### Debye temperature, Poisson's ratio, formation energy and bulk modulus computed for crystals of space group P-43m

The table lists the Debye temperature, Poisson's ratio, formation energy and bulk modulus of 8 crystals of space group P-43m, calculated with PET-MAD-S 1.6 in UPET.

```
crystal      elastic Debye temperature (K)  Poisson's ratio  formation energy (eV/atom)  bulk modulus (GPa)
SiSn3C4                             553.59            0.233                        0.54                 160
Ga3InSb4                            228.61            0.263                       -0.22                  46
Mg4Cu3AuSn4                         299.40            0.257                       -0.26                  69
Ga4As3P                             341.92            0.234                       -0.46                  66
Al4P3N                              629.00            0.250                       -0.77                 104
Ti4PdPt3Sn4                         298.51            0.315                       -0.85                 132
Zr4PdPt3Ge4                         284.74            0.342                       -1.02                 142
Sr4H7F                              409.56            0.179                       -1.10                  39
```

There is a tendency for the Debye temperature to be lower when the Poisson's ratio is higher. The tendency does not hold for Al4P3N and Sr4H7F. Although Al4P3N has a higher Poisson's ratio (0.250 against 0.179), its Debye temperature of 629.00 K is higher than the 409.56 K of Sr4H7F.

The Poisson's ratio is highest for Zr4PdPt3Ge4, at 0.342, and lowest for Sr4H7F, at 0.179. The Poisson's ratio hardly separates SiSn3C4 (0.233) from Ga4As3P (0.234). Their Debye temperatures, 553.59 K and 341.92 K, are clearly apart.